**Crystals that contain phosphorus: formation energy, band gap and mean nearest-neighbour distance**

With LAK in VASP, we calculate the formation energy, band gap and mean nearest-neighbour distance of 10 crystals that contain phosphorus and list them below.

| crystal | formation energy (eV/atom) | band gap (eV) | mean nearest-neighbour distance (Å) |
|---|---|---|---|
| MoP (NiAs type) | −0.57 | 0.0 | 2.475 |
| AlP (NiAs type) | −0.35 | 0.0 | 2.517 |
| InBP2 (R3m) | 0.07 | 0.6 | 2.145 |
| Y3Sc3FeSbP (Pm) | −0.50 | 0.0 | 2.839 |
| Y3Sc3FeP2 (Amm2) | −0.58 | 0.0 | 2.796 |
| TaPO5 (P4/nmm) | −2.91 | 4.5 | 1.607 |
| Al3GaAs2P2 (Pm) | −0.63 | 2.2 | 2.404 |
| Mo3P2 (P4/mbm) | −0.21 | 0.0 | 2.508 |
| Ca2LaSiP (P4mm) | −0.49 | 0.3 | 2.805 |
| RuP4 (P2_1/c) | −0.46 | 1.3 | 2.220 |

Crystals with a larger band gap mostly have a smaller mean nearest-neighbour distance. Compare Ca2LaSiP and MoP. The band gap of Ca2LaSiP is larger, 0.3 eV against 0.0 eV, but its mean nearest-neighbour distance is larger: 2.805 Å against 2.475 Å. The trend fails for Al3GaAs2P2 and InBP2 too. Here Al3GaAs2P2 carries the larger band gap (2.2 eV against 0.6 eV), while the mean nearest-neighbour distance of Al3GaAs2P2, 2.404 Å, is larger than the 2.145 Å of InBP2.